For 9 single layers, mean nearest-neighbour distance and ionisation energy were calculated with r2SCAN+SOC in the unnamed plane-wave code and are tabulated below.

\begin{tabular}{lrr}
\hline
crystal & mean nearest-neighbour distance (Å) & ionisation energy (eV) \\
\hline
Bi2Te3 & 3.11 & 5.501 \\
Sb2Te3 & 3.04 & 5.077 \\
WMoTe4 & 2.73 & 4.749 \\
ZrS2 & 2.57 & 6.774 \\
WMoSe4 & 2.53 & 5.279 \\
WMoS4 & 2.40 & 5.923 \\
PbF4 & 2.03 & 11.028 \\
MoO2 & 2.03 & 6.892 \\
PbSeO3 & 1.82 & 6.244 \\
\hline
\end{tabular}

The mean nearest-neighbour distance spans from 1.82 Å for PbSeO3 to 3.11 Å for Bi2Te3. Crystals whose ionisation energy is higher tend to have a smaller mean nearest-neighbour distance. An exception: Bi2Te3 has the higher ionisation energy (5.501 eV against 4.749 eV for WMoTe4) but a larger mean nearest-neighbour distance (3.11 Å against 2.73 Å). The ionisation energy of ZrS2 (6.774 eV) is close to that of MoO2 (6.892 eV), while the mean nearest-neighbour distances differ clearly (2.57 Å and 2.03 Å).